The table lists the mean nearest-neighbour distance, maximum atomic spin moment and band gap of 6 sheets that contain iodine, calculated with LDA in CP2K 2026.2.

| crystal | form | mean nearest-neighbour distance (Å) | max. spin moment of an atom (μB) | band gap (eV) |
|---|---|---|---|---|
| Cr2SbIBr2 | single layer | 2.551 | 3.728 | 0.0 |
| MnI2 | 3 layers | 2.841 | 4.710 | 0.9 |
| CrI3 | single layer | 2.679 | 3.305 | 1.2 |
| Cr2I3Br3 | single layer | 2.550 | 3.249 | 1.2 |
| Cr2I2Br3Cl | single layer | 2.459 | 3.203 | 1.3 |
| Cr2IBr3Cl2 | single layer | 2.409 | 3.156 | 1.3 |

Crystals with a larger mean nearest-neighbour distance tend to have a larger maximum atomic spin moment. For CrI3 and Cr2SbIBr2 the trend does not hold: CrI3 has the larger mean nearest-neighbour distance (2.679 Å, 2.551 Å for Cr2SbIBr2), and its maximum atomic spin moment of 3.305 μB is smaller than the 3.728 μB of Cr2SbIBr2. The largest maximum atomic spin moment is found for MnI2, the smallest maximum atomic spin moment for Cr2IBr3Cl2.